Point defects in crystals that contain oxygen and their maximum atomic spin moment and maximum gap near the Fermi level

The table below lists maximum atomic spin moment and maximum gap near the Fermi level for 11 point defects in crystals that contain oxygen. All values are calculated, using BLYP in VASP 6.6.1. Before these runs, the structures were relaxed with a different method, PBEsol.

| crystal | crystal structure | defect | max. spin moment of an atom (μB) | max. gap near the Fermi level (eV) |
|---|---|---|---|---|
| WMoO6 | P4mm | O vacancy (next to 1 W), cell of 31 atoms | 0.00 | 0.472 |
| ZrSO | P2_13 | 12.5% N | 0.28 | 2.333 |
| Zn3BeO4 | I-42m | Zn vacancy (site 1 of 2), cell of 31 atoms | 0.36 | 1.543 |
| LaYO3 | P-3m1 | 5.56% N | 0.43 | 3.348 |
| CdSnO3 | R32 | Sn vacancy, cell of 29 atoms | 0.45 | 0.659 |
| MgSiO3 | C2/m | Mg-on-Si antisite, cell of 30 atoms | 0.48 | 4.159 |
| ZrHfTiGeO8 | Pm | 6.25% N | 0.51 | 0.997 |
| NaLiNb2O6 | R3 | Li-on-Nb antisite (site 1 of 2), cell of 40 atoms | 0.66 | 2.045 |
| SrTiO3 | P4/mmm | 25% V, +1.5% biaxial strain in the (001) plane | 0.71 | 1.208 |
| LiNbO3 | R3c | Nb vacancy, cell of 39 atoms | 0.82 | 2.068 |
| ScFeO3 | R32 | Sc vacancy, cell of 39 atoms | 3.66 | 0.409 |

The Sc vacancy in ScFeO3 has the smallest maximum gap near the Fermi level here, 0.409 eV. At the other end is the Mg-on-Si antisite in MgSiO3, with 4.159 eV. In this set, maximum gap near the Fermi level and maximum atomic spin moment look unrelated.